Here we list 7 crystals of the CsCl type together with their volume per atom and density. The values are results of PBEsol calculations that we run in GPAW. The column for mean atomic mass comes from the formula alone.

| crystal | volume per atom (Å³) | density (g/cm³) | mean atomic mass (u) |
|---|---|---|---|
| VFe | 11.569 | 7.663 | 53.39 |
| ScCd | 21.056 | 6.205 | 78.68 |
| LaMg | 29.839 | 4.541 | 81.61 |
| NiAg | 13.463 | 10.272 | 83.28 |
| CoW | 13.071 | 15.421 | 121.39 |
| TaCu | 14.703 | 13.807 | 122.25 |
| CsBa | 76.119 | 2.948 | 135.12 |

- CsBa shows the largest volume per atom in the table, at 76.119 Å³, while VFe has the smallest, at 11.569 Å³.
- Crystals with a higher density mostly have a smaller volume per atom.
- The tendency does not hold for TaCu and VFe. With 13.807 g/cm³ against 7.663 g/cm³, TaCu has the higher density, yet its volume per atom (14.703 Å³) is larger than that of VFe (11.569 Å³).
- With a mean atomic mass of 122.25 u against 53.39 u, TaCu packs more mass into each atom's volume than VFe does. That is why it is denser even with the larger volume per atom.